Minimum direct gap and electron affinity for a set of films with (110) faces

Calculations with r2SCAN+D3(BJ) in VASP provide the minimum direct gap and electron affinity of the 12 films with (110) faces shown in the table below. The geometries were not optimised in this step, having previously been relaxed with PBE.

```
crystal       crystal structure                    film  minimum direct gap (eV)  electron affinity (eV)
Li2Te(110)         antifluorite                  11.5 Å                      3.2                     2.3
Ba2S3(110)               I4_1md                   8.6 Å                      2.5                     1.8
SnC(110)            zinc blende         9.0 Å, H-capped                      2.0                     2.7
AlCuS2(110)               I-42d                   9.4 Å                      1.9                     4.0
BAs(110)            zinc blende                  10.2 Å                      1.9                     4.7
GeSe2(110)                I-42d                  12.9 Å                      1.7                     4.7
InAs(110)                     –  9 Å, As at the surface                      1.1                     4.1
InSb(110)                     –  9 Å, Sb at the surface                      1.0                     3.8
In2SbAs(110)                  –  9 Å, As at the surface                      0.8                     4.2
Tl2AsP(110)                   –   9 Å, P at the surface                      0.5                     4.6
TlAs(110)                     –  9 Å, As at the surface                      0.4                     4.5
ZnO(110)              rock salt                  10.7 Å                      0.4                     4.9
```

- Of the crystals in the table, 5 contain arsenic. Their mean minimum direct gap is 0.9 eV, while that of the remaining crystals is 1.8 eV.
- Crystals with a larger electron affinity tend, on the whole, to have a smaller minimum direct gap.
- BAs(110) departs from this tendency. Its electron affinity is larger than that of InSb(110) (4.7 eV against 3.8 eV), yet its minimum direct gap is larger (1.9 eV against 1.0 eV).